## Calculated minimum direct gap, electron affinity and ionisation energy of films with (010) faces

This entry records calculated minimum direct gap, electron affinity and ionisation energy for 16 films with (010) faces. All values were obtained with PBEsol as implemented in ABINIT.

```
crystal         crystal structure              film  minimum direct gap (eV)  electron affinity (eV)  ionisation energy (eV)
YSc2In2N5(010)               Immm             7.0 Å                     1.31                     2.6                    3.93
Al6SbAsP4(010)                 Cm            17.9 Å                     1.02                     4.6                    5.09
Al2GaP3(010)                 Imm2            17.4 Å                     1.60                     4.5                    5.54
Si5Sn(010)                   Imm2  17.8 Å, H-capped                     0.42                     3.8                    4.26
ZrHfO4(010)                P2_1/m             7.1 Å                     3.58                     2.3                    5.85
AlH3(010)                    Pnnm             3.7 Å                     3.17                     3.0                    6.10
Al3GaP4(010)                   Cm             9.6 Å                     1.83                     4.0                    5.72
Ge2SiN4(010)               P2_1/m             6.1 Å                     1.38                     4.9                    6.27
GaAl3N4(010)                   Cm             4.7 Å                     1.84                     3.7                    5.49
HfZn2SnO6(010)             P2_1/c             5.4 Å                     1.69                     4.7                    6.34
SrSnO2(010)                P2_1/m             4.4 Å                     2.15                     2.4                    4.47
Y2Si2O7(010)               P2_1/c            10.8 Å                     4.21                     2.3                    6.54
AlBN2(010)                     Cm             5.4 Å                     2.27                     3.0                    5.15
AlGa5P6(010)                   Cm            17.3 Å                     1.46                     4.4                    5.38
CaH2(010)                    Pnma             7.1 Å                     3.17                     1.4                    4.36
Al4GaAsP4(010)                 Cm             5.8 Å                     0.57                     5.2                    5.55
```

Of the crystals in the table, Y2Si2O7(010) has the largest minimum direct gap (4.21 eV) and Si5Sn(010) the smallest (0.42 eV). In most cases, a crystal with a larger electron affinity has a smaller minimum direct gap. Al3GaP4(010) and YSc2In2N5(010) run against this tendency. Al3GaP4(010) has the larger electron affinity of the two (4.0 eV against 2.6 eV), yet its minimum direct gap is larger (1.83 eV against 1.31 eV). Another exception concerns HfZn2SnO6(010) and Si5Sn(010). Of the two, HfZn2SnO6(010) has the larger electron affinity, 4.7 eV as opposed to 3.8 eV. Its minimum direct gap, however, is larger than that of Si5Sn(010), at 1.69 eV against 0.42 eV. Of the crystals in the table, 4 contain oxygen. Their mean minimum direct gap is 2.91 eV, while that of the other crystals is 1.67 eV.